Calculated values of Fermi velocity and density of states near the Fermi level for 17 crystals of two elements follow. Method: PBEsol, program: CP2K. Structures were relaxed beforehand with r2SCAN. Mean atomic mass comes from the formula, not from the calculations.

```
crystal    structure  mean Fermi velocity (×10⁵ m/s)  mean atomic mass (u)  DOS within 0.2 eV of the Fermi level (states/eV per atom)
Al3Cu         P4/mmm                            11.1                  36.1                                                        0.3
Ag3Pd          P-6m2                             8.7                 107.5                                                        0.4
RhGe     zinc blende                             8.4                  87.8                                                        0.4
WMo2            Fmmm                             7.2                 125.2                                                        0.6
RhGe        wurtzite                             6.5                  87.8                                                        0.5
NiSi            Pmmn                             5.8                  43.4                                                        0.3
RuRe3           Imm2                             5.0                 164.9                                                        0.7
NiB             Cmcm                             4.7                  34.8                                                        0.3
TaRu            Cmmm                             4.5                 141.0                                                        0.8
FeCo       CsCl type                             3.8                  57.4                                                        0.7
NiRu            R-3m                             3.6                  79.9                                                        1.4
CoB             Cmcm                             3.2                  34.9                                                        0.4
MnFe       CsCl type                             3.1                  55.4                                                        1.2
Nb2C       CdI2 type                             3.1                  65.9                                                        0.5
VRu        CsCl type                             3.1                  76.0                                                        1.6
FePd       CsCl type                             2.8                  81.1                                                        1.4
FeNi       CsCl type                             2.6                  57.3                                                        1.6
```

The Fermi velocity ranges from 2.6 ×10⁵ m/s for FeNi to 11.1 ×10⁵ m/s for Al3Cu. As a rule, the entries with higher densities of states near the Fermi level show lower Fermi velocities. The trend breaks for RuRe3 and CoB. Although the density of states near the Fermi level of RuRe3 is higher, at 0.7 states/eV per atom against 0.4 states/eV per atom, its Fermi velocity of 5.0 ×10⁵ m/s is higher than the 3.2 ×10⁵ m/s of CoB. For the remaining entries the mean Fermi velocity is 5.8 ×10⁵ m/s, against 3.1 ×10⁵ m/s for the 4 that contain iron.